### Computed mean nearest-neighbour distance, shear modulus and Poisson's ratio for crystals that contain platinum

For 14 crystals that contain platinum, the table gives the mean nearest-neighbour distance, shear modulus and Poisson's ratio as calculated with EAM in LAMMPS 22 Jul 2025.

| crystal | mean nearest-neighbour distance (Å) | shear modulus (GPa) | Poisson's ratio |
|---|---|---|---|
| FeCoPdPt (Pmmm) | 2.61 | 59.82 | 0.369 |
| CoNiPt2 (I4/mmm) | 2.60 | 60.86 | 0.375 |
| CoNiPt2 (Cmmm) | 2.60 | 61.04 | 0.375 |
| FeCoNi2Pt4 (Pmmm) | 2.60 | 57.97 | 0.378 |
| Cu4AgPt (Cm) | 2.57 | 28.42 | 0.367 |
| Ta8Ni3Pt (Ibam) | 2.57 | 54.32 | 0.356 |
| Fe3Pt (Cu3Au type) | 2.57 | 36.02 | 0.395 |
| FeNi4Pt3 (I4/mmm) | 2.55 | 54.01 | 0.377 |
| CoCuPt (P3m1) | 2.54 | 50.06 | 0.365 |
| CoPt (P4/nmm) | 2.53 | 66.15 | 0.362 |
| FeNi2Pt (Pm) | 2.52 | 56.71 | 0.366 |
| Ni4Pt (R-3m) | 2.49 | 67.25 | 0.333 |
| FeCoNi8PdPt (Pm) | 2.47 | 64.84 | 0.339 |
| Fe6Co5Pt (Pmmm) | 2.45 | 73.83 | 0.339 |

Where the Poisson's ratio is higher, the mean nearest-neighbour distance is mostly larger as well. Fe3Pt runs against this tendency: its Poisson's ratio is higher than that of FeCoPdPt (0.395 vs. 0.369), but its mean nearest-neighbour distance is smaller (2.57 Å vs. 2.61 Å).

FeNi2Pt and Ta8Ni3Pt also run counter to the trend, with Poisson's ratio values of 0.366 and 0.356 but mean nearest-neighbour distance values of 2.52 Å and 2.57 Å, respectively, i.e., a higher Poisson's ratio but a smaller mean nearest-neighbour distance for FeNi2Pt. The Poisson's ratio is highest for Fe3Pt (0.395) and lowest for Ni4Pt (0.333).